This table contains the maximum zone-centre phonon frequency without LO shift, density and minimum optical phonon frequency of 10 crystals that contain tungsten. All values were obtained from calculations with SevenNet-0+D3(BJ) in SevenNet 0.13.0.

| crystal | max. phonon at Γ, no LO shift (cm⁻¹) | density (g/cm³) | min. optical phonon at Γ (cm⁻¹) |
|---|---|---|---|
| WMo3S8 (Pmm2) | 418.67 | 5.89 | 30 |
| WMo3Se2S6 (Imm2) | 428.91 | 6.37 | 25 |
| WMoS4 (P-6m2) | 417.85 | 6.58 | 28 |
| WSiGe2O8 (C2/m) | 815.08 | 6.86 | 129 |
| HfWSi2O8 (Imm2) | 863.30 | 7.47 | -108 |
| WMoSe4 (P-6m2) | 342.65 | 8.20 | 17 |
| W2SeS3 (P-3m1) | 404.18 | 8.29 | 16 |
| WMoTe2Se2 (P-6m2) | 339.11 | 8.66 | 18 |
| W2Te2SeS (P3m1) | 325.17 | 9.45 | 15 |
| W4Te3Se5 (P3m1) | 296.74 | 9.64 | 10 |

- The highest density in the table belongs to W4Te3Se5, at 9.64 g/cm³, while the lowest is that of WMo3S8, at 5.89 g/cm³.
- In most cases, a higher density is accompanied by a lower maximum zone-centre phonon frequency without LO shift.
- The tendency does not hold for HfWSi2O8 and WMo3S8. The density is 7.47 g/cm³ for HfWSi2O8 and 5.89 g/cm³ for WMo3S8, but the maximum zone-centre phonon frequency without LO shift of HfWSi2O8, 863.30 cm⁻¹, is higher than the 418.67 cm⁻¹ of WMo3S8.
- Among the 3 crystals that contain tellurium, the density averages 9.25 g/cm³, whereas the remaining crystals average 7.09 g/cm³.

The table lists the computed phonon frequencies. A negative value corresponds to an imaginary frequency, and from this it follows that the structure is not stable in this arrangement.